**Calculated distance to the site's neighbours and change in volume per atom for point defects in crystals that contain silicon**

The table lists distance to the site's neighbours and change in volume per atom for 9 point defects in crystals that contain silicon. All values are calculated with MACE-MPA-0 in MACE.

| crystal | crystal structure | defect | mean distance to neighbours (Å) | change in volume (%) |
|---|---|---|---|---|
| Si4GeC5 | Imm2 | 25% B | 1.759 | −6.49 |
| Si11Ge | P3m1 | N-doped, cell of 48 atoms | 2.045 | −2.65 |
| Si3Ge11 | R3m | P-doped, cell of 42 atoms | 2.429 | −0.37 |
| Si4Ge3Sn | Cm | Sb-doped, cell of 32 atoms | 2.626 | −0.18 |
| CaAl2Si2 | P-3m1 | 25% Ga | 2.521 | −0.17 |
| Ge2SiN4 | I-42d | In-doped, cell of 28 atoms | 2.125 | 2.80 |
| Al2SiGeO7 | Cm | Fe-doped, cell of 44 atoms | 1.862 | 4.19 |
| SiGe3O8 | Pmmm | Bi-doped, cell of 36 atoms | 2.073 | 4.93 |
| SiO2 | C2 | 25% Sb | 1.992 | 6.79 |

In this table, distance to the site's neighbours does not follow change in volume per atom in any clear way.